Computed mean nearest-neighbour distance and maximum zone-centre phonon frequency without LO shift across crystals that contain magnesium

The table below lists the mean nearest-neighbour distance and maximum zone-centre phonon frequency without LO shift of 6 crystals that contain magnesium, calculated with MS2 in VASP 6.6.1.

```
crystal	mean nearest-neighbour distance (Å)	max. phonon at Γ, no LO shift (cm⁻¹)
MgGeN2 (P3m1)	1.89	816.49
MgB2 (P6/mmm)	2.01	726.87
Mg2Si (antifluorite)	2.73	285.01
Mg2Ge (antifluorite)	2.76	254.87
CeMg (CsCl type)	3.26	229.36
Mg2Sn (antifluorite)	2.93	213.92
```

As a general tendency, a higher maximum zone-centre phonon frequency without LO shift goes with a smaller mean nearest-neighbour distance in this table. One exception: CeMg has the higher maximum zone-centre phonon frequency without LO shift (229.36 cm⁻¹ against 213.92 cm⁻¹ for Mg2Sn), yet its mean nearest-neighbour distance (3.26 Å) is larger than that of Mg2Sn (2.93 Å). Along the series Mg2Si 2.73 Å, Mg2Ge 2.76 Å, Mg2Sn 2.93 Å, one element moves down its group and the mean nearest-neighbour distance rises at each step.